Band gap and bulk modulus in a set of crystals that contain sulfur

For this part of the report we calculated the band gap and bulk modulus of 9 crystals that contain sulfur using LDA in the unnamed code, and the results are collected in the table.

```
crystal     structure  band gap (eV)  bulk modulus (GPa)
K2SO4            Pnma           5.74                  42
PbSnS2         Pmc2_1           0.77                  46
ZrSiS          P4/nmm           0.00                 148
BaS3          P-42_1m           1.28                  47
Li2S     antifluorite           3.12                  46
Ga2S3            Imm2           1.37                  40
Ag3SI              R3           0.53                  68
K2S      antifluorite           2.31                  24
SiS2             Ibam           2.46                  12
```

When we compare the band gap with the bulk modulus, we see that a larger band gap usually comes with a lower bulk modulus. One case that goes against this is Li2S compared with Ga2S3. With a band gap of 3.12 eV against 1.37 eV, Li2S has the larger band gap, but its bulk modulus of 46 GPa is higher than the 40 GPa of Ga2S3. Likewise, for K2SO4 and K2S the band gap is larger for K2SO4 (5.74 eV against 2.31 eV), but the bulk modulus does not go along with it: 42 GPa for K2SO4 is higher than 24 GPa for K2S. The bulk modulus ranges from 12 GPa for SiS2 up to 148 GPa for ZrSiS.